### Shear modulus, elastic constant C13 and bulk modulus of crystals that contain carbon, a worked exercise

Here 9 crystals that contain carbon are set out with their shear modulus, elastic constant C13 and bulk modulus. None of these figures is measured: each was computed with PBEsol in VASP 6.6.1.

| crystal | shear modulus (GPa) | C13 (GPa) | bulk modulus (GPa) |
|---|---|---|---|
| LiC (I4_1/acd) | 26.73 | 16 | 43.2 |
| GeSiC2 (P3m1) | 168.21 | 55 | 203.9 |
| ZnSiCS (P3m1) | 85.33 | 59 | 136.8 |
| Hf2AlC (R-3m) | 95.89 | 73 | 141.1 |
| TaSiC2 (P3m1) | 100.15 | 118 | 207.9 |
| Hf2CO (P-3m1) | 134.76 | 120 | 228.2 |
| HfWCN (P3m1) | 198.28 | 124 | 314.7 |
| Ta2NbCN2 (P3m1) | 217.18 | 138 | 334.1 |
| VWC (I-4m2) | 138.96 | 152 | 248.4 |

- Looking down the shear modulus column, the values run from 26.73 GPa for LiC up to 217.18 GPa for Ta2NbCN2.
- Crystals with a higher shear modulus tend, on the whole, to have a higher bulk modulus as well.
- This does not hold for every pair. Although the shear modulus of GeSiC2 (168.21 GPa) is higher than that of Hf2CO (134.76 GPa), the bulk modulus of GeSiC2 is lower: 203.9 GPa against 228.2 GPa.